Calculated maximum zone-centre phonon frequency without LO shift, Fermi velocity and density of states near the Fermi level of crystals of space group P3m1

The table lists the maximum zone-centre phonon frequency without LO shift, Fermi velocity and density of states near the Fermi level of 10 crystals of space group P3m1, calculated with r2SCAN in the unnamed plane-wave code.

```
crystal   max. phonon at Γ, no LO shift (cm⁻¹)  mean Fermi velocity (×10⁵ m/s)  DOS within 0.2 eV of the Fermi level (states/eV per atom)
NiRhRu2                                  273.6                           3.579                                                       1.12
NiIrRu2                                  268.4                           4.125                                                       0.95
TiTaSi                                   379.9                           3.879                                                       0.60
TiMoSi                                   430.2                           3.444                                                       0.54
ZrWC                                     614.9                           2.204                                                       0.33
InAgAuSn                                 162.4                          10.845                                                       0.32
InAgAuPd                                 185.1                           9.153                                                       0.28
HfWN2                                    679.1                           2.134                                                       0.23
InAg2Au                                  155.6                          11.530                                                       0.21
GeSn2C                                   531.5                           4.008                                                       0.16
```

Crystals with a higher Fermi velocity mostly have a lower maximum zone-centre phonon frequency without LO shift. An exception: GeSn2C, with a higher Fermi velocity than NiRhRu2 (4.008 ×10⁵ m/s against 3.579 ×10⁵ m/s), has a maximum zone-centre phonon frequency without LO shift of 531.5 cm⁻¹, which is higher than the 273.6 cm⁻¹ of NiRhRu2.